Below are the formation energy and band gap of 8 crystals that contain tellurium. Each value was computed with AM05 in VASP 6.6.1.

```
crystal    structure  formation energy (eV/atom)  band gap (eV)
GaAuTe2        I-42d                       -0.20           0.00
ZnTe        wurtzite                       -0.41           1.28
HgTe        wurtzite                       -0.18           0.00
In2HgTe4       I-42m                       -0.28           0.46
GaInHgTe4        I-4                       -0.28           0.47
TaNbTe8         P422                       -0.31           0.00
ZnCd2Te3      Cmc2_1                       -0.41           0.87
SnPb3Te4        C2/m                       -0.35           0.45
```

Crystals with a higher formation energy tend to have a smaller band gap. GaInHgTe4 and SnPb3Te4 run against this tendency. Although the formation energy of GaInHgTe4 is higher, -0.28 eV/atom as against -0.35 eV/atom, its band gap (0.47 eV) is larger than that of SnPb3Te4 (0.45 eV).